The values in this table were calculated, not taken from elsewhere: Drude plasma energies for 18 crystals that contain titanium, from r2SCAN runs in the unnamed code. The mean atomic mass was derived from the formula rather than from the runs.

```
crystal           mean atomic mass (u)  Drude plasma energy (eV)
Ti2TaC3 (Immm)                   52.12                     5.704
Ti2CN (R3m)                      30.44                     4.205
HfTiGe (P4/nmm)                  99.66                     3.777
Ti4O (Pm-3m)                     41.49                     3.958
TiMoSi (P3m1)                    57.30                     3.752
TiMoC (I4_1md)                   51.94                     2.936
TiAl2Ag (I-4m2)                  52.43                     4.846
TiTaAg2 (P-6m2)                 111.14                     4.457
TiWC2 (P-6m2)                    63.93                     3.565
TiVGe (I4/mmm)                   57.15                     3.817
TiTaCu2 (P-6m2)                  88.98                     4.494
TiAl2Cu (P-6m2)                  41.34                     4.260
TiTaCu2 (Pmmm)                   88.98                     5.962
TiRu (CsCl type)                 74.47                     4.706
TiAl3 (Pmmm)                     32.20                     4.143
TiNbRuMo (F-43m)                 84.45                     5.805
HfTiCN (P4/mmm)                  63.09                     5.999
Hf2TiTaN2 (Amm2)                102.30                     3.868
```

The lowest Drude plasma energy belonged to TiMoC (2.936 eV) and the highest Drude plasma energy to HfTiCN (5.999 eV). The Drude plasma energy did not follow the mean atomic mass in any clear way here.